The table lists the minimum direct gaps of 8 crystals that contain hafnium, calculated with r2SCAN in GPAW 26.7.0. Mean atomic mass is taken from the formula, not from the calculations.

\begin{tabular}{lrr}
\hline
crystal & minimum direct gap (eV) & mean atomic mass (u) \\
\hline
Zr3HfO8 (Pmm2) & 4.80 & 48.35 \\
SrCaHf2O6 (Imm2) & 4.73 & 58.07 \\
SrCaHf2O6 (P4/mmm) & 4.62 & 58.07 \\
HfTiO4 (P4/nbm) & 3.49 & 48.39 \\
Hf2SnO6 (Immm) & 2.64 & 63.52 \\
Sr2Hf2TeO5 (I422) & 2.22 & 73.98 \\
Hf2TiO6 (Immm) & 2.06 & 55.65 \\
NaScHfTiO6 (F-43m) & 1.46 & 39.03 \\
\hline
\end{tabular}

The mean atomic mass and the minimum direct gap show no consistent connection here. The largest minimum direct gap belongs to Zr3HfO8, at 4.80 eV. The smallest minimum direct gap belongs to NaScHfTiO6, at 1.46 eV.